## Computed formation energy, mean nearest-neighbour distance, maximum zone-centre phonon frequency without LO shift and minimum optical phonon frequency for crystals of space group P-6m2

Calculations with PET-OMat-S in UPET 0.3.1 give the formation energy, mean nearest-neighbour distance, maximum zone-centre phonon frequency without LO shift and minimum optical phonon frequency of 9 crystals of space group P-6m2, collected in the table.

```
crystal      formation energy (eV/atom)  mean nearest-neighbour distance (Å)  max. phonon at Γ, no LO shift (cm⁻¹)  min. optical phonon at Γ (cm⁻¹)
NiPd2PtGe2                      -0.3500                                 2.54                                   257                            -93.1
CdPb4S5                         -0.4508                                 2.83                                   263                             16.0
Al2AgPdSn2                      -0.0780                                 2.73                                   264                           -100.2
Ru4SiGe                         -0.0249                                 2.50                                   304                           -128.6
Rb4CuBiBr3                      -1.0450                                 3.35                                   327                            -61.8
TaNi6Si3Ge3                     -0.3165                                 2.43                                   404                            -93.8
Y2MgSiS6                        -1.2800                                 2.46                                   470                            -81.3
Zr2TaNbN4                       -1.4276                                 2.24                                   643                             92.7
TiWC2                           -0.3605                                 2.08                                   671                            232.5
```

In most cases, the minimum optical phonon frequency is lower where the formation energy is higher. TiWC2 departs from this trend: its formation energy of -0.3605 eV/atom exceeds the -1.2800 eV/atom of Y2MgSiS6, yet its minimum optical phonon frequency of 232.5 cm⁻¹ is higher than the -81.3 cm⁻¹ of Y2MgSiS6. At the extremes of minimum optical phonon frequency lie TiWC2, with 232.5 cm⁻¹, and Ru4SiGe, with -128.6 cm⁻¹. For the 3 crystals that contain germanium, the minimum optical phonon frequency averages -105.2 cm⁻¹, compared with 16.3 cm⁻¹ for the rest.

Imaginary phonon frequencies are listed as negative values. Their presence means the structure is not stable in this form. Not all of these crystals are known to be synthesisable, and calculations alone cannot settle the question. Some exist only on paper.